### Maximum gap near the Fermi level and change in volume per atom of point defects in crystals that contain oxygen

We tabulate the maximum gap near the Fermi level and change in volume per atom for 6 point defects in crystals that contain oxygen. Every entry was calculated. The method is r2SCAN, and the program is VASP.

| crystal | crystal structure | defect | max. gap near the Fermi level (eV) | change in volume (%) |
|---|---|---|---|---|
| WO3 | P-42_1m | Nb-doped, cell of 32 atoms | 1.6 | 0.9 |
| Si2GeSnO8 | Cmm2 | 12.5% H | 1.9 | 4.8 |
| MgZnO2 | P4/mmm | Al-doped, cell of 32 atoms | 2.2 | 1.3 |
| Mg5ZnO6 | C2/m | P-doped, cell of 24 atoms | 2.4 | 8.6 |
| Mg4ZrSnO8 | P2/m | 12.5% Bi | 3.2 | 6.6 |
| ZrO2 | P4_2/mnm | 25% F | 3.4 | 5.0 |

Crystals with a larger maximum gap near the Fermi level mostly have a larger change in volume per atom as well. This is a tendency, not a strict rule. Compare ZrO2 with 25% F with P-doped Mg5ZnO6. The maximum gap near the Fermi level is larger for ZrO2 with 25% F, at 3.4 eV against 2.4 eV. The change in volume per atom of ZrO2 with 25% F, 5.0 %, is nevertheless smaller than that of P-doped Mg5ZnO6, 8.6 %. The largest maximum gap near the Fermi level belongs to ZrO2 with 25% F, with 3.4 eV. The smallest belongs to Nb-doped WO3, with 1.6 eV.